Computed work function, surface energy and mean nearest-neighbour distance of films with (110) faces

Here we look at 9 films with (110) faces. For each one the table gives work function, surface energy and mean nearest-neighbour distance, calculated with PBEsol using the unnamed plane-wave code.

| crystal | crystal structure | film | work function (eV) | surface energy (J/m²) | mean nearest-neighbour distance (Å) |
|---|---|---|---|---|---|
| NbC(110) | rock salt | 6.3 Å | 4.04 | 3.40 | 2.12 |
| ZrN(110) | rock salt | 19.3 Å | 2.86 | 2.89 | 2.23 |
| Al4Ni5Cu(110) | P4/mmm | 4.1 Å | 4.79 | 1.85 | 2.42 |
| Al3NiRu(110) | I4mm | 8.6 Å | 4.67 | 1.78 | 2.46 |
| V(110) | bcc | 6.3 Å | 4.92 | 2.73 | 2.50 |
| TaNbSe8(110) | P422 | 16.7 Å | 4.03 | 0.18 | 2.50 |
| Al4CuAu(110) | Cmme | 6.6 Å | 4.60 | 1.05 | 2.52 |
| Ti(110) | fcc | 8.6 Å | 3.36 | 2.06 | 2.75 |
| Nb8In(110) | I4/mmm | 13.9 Å | 4.63 | 2.69 | 2.78 |

V(110) has the largest work function in the table, 4.92 eV. At the other end, ZrN(110) has the smallest work function, 2.86 eV. Put the work function column next to the surface energy column and no pattern appears. In this set there is no clear link between them. The 3 crystals that contain aluminium have a mean work function of 4.69 eV. For the rest, the mean is 3.97 eV.